The values in this table are band gaps for 10 crystals that contain scandium, calculated in Quantum ESPRESSO 7.5 at the PBEsol level. The mean atomic mass column comes from the chemical formula alone, not from the calculations.

| crystal | band gap (eV) | mean atomic mass (u) |
|---|---|---|
| ScAl3Ga2N6 (C2/m) | 2.872 | 29.12 |
| YScO3 (P-3m1) | 3.553 | 36.37 |
| ScGa2InSe6 (R3) | 0.528 | 77.30 |
| ScAu2 (I4/mmm) | 0.000 | 146.30 |
| Sc3NiSi3 (C2/m) | 0.000 | 39.69 |
| YScAlN3 (Amm2) | 0.310 | 33.81 |
| YScAl4 (Pmma) | 0.000 | 40.30 |
| Sc2CdS4 (spinel) | 0.791 | 47.22 |
| YSc3AlN5 (Imm2) | 0.179 | 32.08 |
| Ba2ScTaO6 (Fm-3m) | 3.105 | 59.66 |

In this table there is no clear relation between the band gap and the mean atomic mass.